Using PET-OMat-S in UPET, we calculate the maximum zone-centre phonon frequency without LO shift, density and mean nearest-neighbour distance for each of 17 crystals that contain silicon. The table shows the values.

\begin{tabular}{lrrrr}
\hline
crystal & structure & max. phonon at Γ, no LO shift (cm⁻¹) & density (g/cm³) & mean nearest-neighbour distance (Å) \\
\hline
Mo3Si & Fm-3m & 287.1 & 8.816 & 2.68 \\
PtW2Si5 & P4/mmm & 300.9 & 10.200 & 2.68 \\
PdPtSi2 & P4/mmm & 301.9 & 10.312 & 2.65 \\
Y2Ru2SiGe & Pmn2\_1 & 330.4 & 7.210 & 2.63 \\
ZrHfSi2 & Pmm2 & 385.4 & 7.402 & 2.62 \\
W2MoSi4Ge2 & C2/m & 393.6 & 9.370 & 2.62 \\
HfMoSi & Ima2 & 383.0 & 10.163 & 2.62 \\
TiNbSi2Ge2 & C2 & 361.2 & 6.146 & 2.60 \\
HfTiSi4 & P2/c & 388.4 & 6.153 & 2.57 \\
Ti3VSi8 & Cm & 452.1 & 4.128 & 2.49 \\
PdPtSiSn & Pmc2\_1 & 353.1 & 10.372 & 2.48 \\
NiPd2RuSi2 & P3m1 & 356.2 & 8.792 & 2.47 \\
Pt8Si3Ge & Pm & 412.5 & 15.557 & 2.43 \\
Co2NiRuSi8 & Cm & 358.8 & 5.111 & 2.34 \\
Ni6PtIrSi8 & Pm & 431.0 & 7.753 & 2.32 \\
HfSi5Ge3C3 & Pm & 811.2 & 5.081 & 2.07 \\
Si3Pb3N8 & Pm & 976.0 & 6.821 & 1.86 \\
\hline
\end{tabular}

Of all entries, Si3Pb3N8 shows the highest maximum zone-centre phonon frequency without LO shift (976.0 cm⁻¹) and Mo3Si the lowest maximum zone-centre phonon frequency without LO shift (287.1 cm⁻¹). In most cases, a higher maximum zone-centre phonon frequency without LO shift goes with a smaller mean nearest-neighbour distance. The tendency does not hold for W2MoSi4Ge2 and NiPd2RuSi2. Although W2MoSi4Ge2 has the higher maximum zone-centre phonon frequency without LO shift of the two, 393.6 cm⁻¹ against 356.2 cm⁻¹, its mean nearest-neighbour distance of 2.62 Å is larger than the 2.47 Å of NiPd2RuSi2. A second exception involves ZrHfSi2 and PdPtSiSn: ZrHfSi2 has the higher maximum zone-centre phonon frequency without LO shift (385.4 cm⁻¹ against 353.1 cm⁻¹), yet its mean nearest-neighbour distance is larger than that of PdPtSiSn (2.62 Å against 2.48 Å).